Below are 18 films with (11-20) faces. The mean nearest-neighbour distance and surface energy in the table come from MEAM calculations run in LAMMPS 22 Jul 2025.

| crystal | crystal structure | film | mean nearest-neighbour distance (Å) | surface energy (J/m²) |
|---|---|---|---|---|
| Li5Mg(11-20) | P-6m2 | 7.7 Å | 2.9527 | 0.5 |
| MgAl2(11-20) | P-3m1 | 7.4 Å | 2.8017 | 0.7 |
| TiAl(11-20) | WC type | 8.6 Å | 2.7568 | 1.8 |
| Ir(11-20) | hcp | 5.5 Å | 2.7030 | 3.0 |
| CoPt(11-20) | R-3m | 5.3 Å | 2.5760 | 2.3 |
| CoPd(11-20) | WC type | 7.9 Å | 2.5649 | 2.1 |
| NiPd(11-20) | R-3m | 8.1 Å | 2.5271 | 1.6 |
| NiPt(11-20) | WC type | 5.4 Å | 2.4793 | 2.0 |
| Ni2Pd(11-20) | CdI2 type | 3.9 Å | 2.4529 | 1.7 |
| Fe3Co2Ni(11-20) | P-3m1 | 8.0 Å | 2.4257 | 2.2 |
| FeCo(11-20) | WC type | 7.5 Å | 2.4200 | 2.3 |
| CoCu(11-20) | WC type | 4.9 Å | 2.4194 | 1.7 |
| NiCu(11-20) | WC type | 4.9 Å | 2.4168 | 1.6 |
| Al2Co(11-20) | CdI2 type | 6.9 Å | 2.3833 | 1.5 |
| Si5C(11-20) | P3m1 | 7.2 Å | 2.1402 | 1.9 |
| Si3C(11-20) | R3m | 6.8 Å | 2.0020 | 2.0 |
| AlN(11-20) | wurtzite | 7.8 Å | 1.8759 | 1.8 |
| Si5C3(11-20) | R3m | 7.9 Å | 1.8494 | 1.7 |

Of all entries, Ir(11-20) has the highest surface energy (3.0 J/m²), while the surface energy of Li5Mg(11-20) is lowest (0.5 J/m²). For this set, knowing the surface energy tells you little about the mean nearest-neighbour distance.